### Bulk modulus, mean nearest-neighbour distance and Young's modulus for a set of crystals that contain nickel

For 11 crystals that contain nickel, the bulk modulus, mean nearest-neighbour distance and Young's modulus below were calculated with AM05 in VASP.

| crystal | structure | bulk modulus (GPa) | mean nearest-neighbour distance (Å) | Young's modulus (GPa) |
|---|---|---|---|---|
| ThNiSn | half-Heusler | 108 | 2.8120 | 136.2 |
| ThNi2 | cubic Laves | 144 | 2.6950 | 131.0 |
| Zn2NiCu | Pmmm | 151 | 2.5141 | 135.0 |
| NiSi2 | I4/mmm | 155 | 2.3185 | 59.5 |
| NiSi2 | fluorite | 163 | 2.3283 | 146.7 |
| AlNi | CsCl type | 173 | 2.4788 | 212.6 |
| NiAu3 | Cu3Au type | 183 | 2.7869 | 93.9 |
| Al2NiRu | P4/mmm | 193 | 2.5333 | 279.9 |
| MnNi3 | Cu3Au type | 201 | 2.4748 | 274.2 |
| FeNi3 | Cu3Au type | 222 | 2.4627 | 281.8 |
| Ni3Pt | Cu3Au type | 237 | 2.5406 | 274.5 |

Where the Young's modulus is higher, the bulk modulus tends to be higher as well. An exception: ThNiSn has a higher Young's modulus than NiSi2 (I4/mmm) (136.2 GPa against 59.5 GPa), and still its bulk modulus of 108 GPa is lower than that of NiSi2 (I4/mmm), 155 GPa. At 281.8 GPa, the Young's modulus of FeNi3 is the highest. At 59.5 GPa, that of NiSi2 (I4/mmm) is the lowest.